**Table: density and formation energy of crystals that contain silicon**

Calculated values of density and formation energy for 8 crystals that contain silicon are given below. All runs used PBE in VASP.

```
crystal            density (g/cm³)  formation energy (eV/atom)
PdPt3Si4 (Pmc2_1)            10.91                     −0.6414
NbVWSi6 (I4mm)                6.65                     −0.4055
Ni3PdSi4 (Pmc2_1)             6.33                     −0.4903
Si2Ge4SnPb (Pm)               5.31                      0.1299
Zn3Si2GeN6 (P31m)             5.07                     −0.3074
ZrSi4N5 (R-3m)                4.34                     −0.2603
Si3Ge2C3 (P3m1)               3.90                      0.2203
Si3GeC2 (Cmc2_1)              3.75                      0.1526
```

Crystals with a higher formation energy mostly had a lower density. Against this tendency, the density of NbVWSi6 (6.65 g/cm³) was higher than that of Ni3PdSi4 (6.33 g/cm³), even though NbVWSi6 had the higher formation energy (−0.4055 eV/atom against −0.4903 eV/atom).

PdPt3Si4 came out with the highest density (10.91 g/cm³), while Si3GeC2 had the lowest density (3.75 g/cm³). For the 4 crystals that contain germanium, the mean density came to 4.51 g/cm³. For the remaining crystals it came to 7.06 g/cm³.